Crystals that contain scandium: calculated density and volume per atom

What follows is a table of 9 crystals that contain scandium with their density and volume per atom, each value calculated with PBE in VASP 6.6.1.

```
crystal             density (g/cm³)  volume per atom (Å³)
Sc4Hf (Pm-3m)                  4.73                  25.1
Sc3W (Pm-3n)                   6.28                  21.1
Sc3Zr (P6_3/mmc)               3.90                  24.1
LuSc (zinc blende)             4.12                  44.3
Sc4GeSe (P4/m)                 2.64                  34.7
ScZr2F3 (P31m)                 4.58                  17.2
ScGaTeSe2 (P-6m2)              5.19                  25.6
Sc4Te (Pm-3m)                  3.64                  28.1
ScW3 (Fm-3m)                  14.57                  17.0
```

The volume per atom and the density broadly run against each other here, so that a larger volume per atom usually comes with a lower density. LuSc and Sc4Te go against the trend. With a volume per atom of 44.3 Å³, LuSc lies above Sc4Te at 28.1 Å³, while its density is higher, at 4.12 g/cm³ against 3.64 g/cm³. You might expect LuSc to be less dense than Sc4Te, given its larger volume per atom. It is denser because its atoms are heavier, with a mean atomic mass of 109.96 u against 61.48 u. As density is the mean atomic mass divided by the volume per atom, the mass difference outweighs the volume difference. A similar volume per atom does not guarantee a similar density: ScZr2F3 and ScW3 have volumes per atom of 17.2 Å³ and 17.0 Å³ but densities of 4.58 g/cm³ and 14.57 g/cm³. No crystal in the table has a volume per atom above that of LuSc, which is 44.3 Å³, or below that of ScW3, which is 17.0 Å³.

Since PBE usually gives volumes slightly larger than measured, the densities it gives are slightly too low.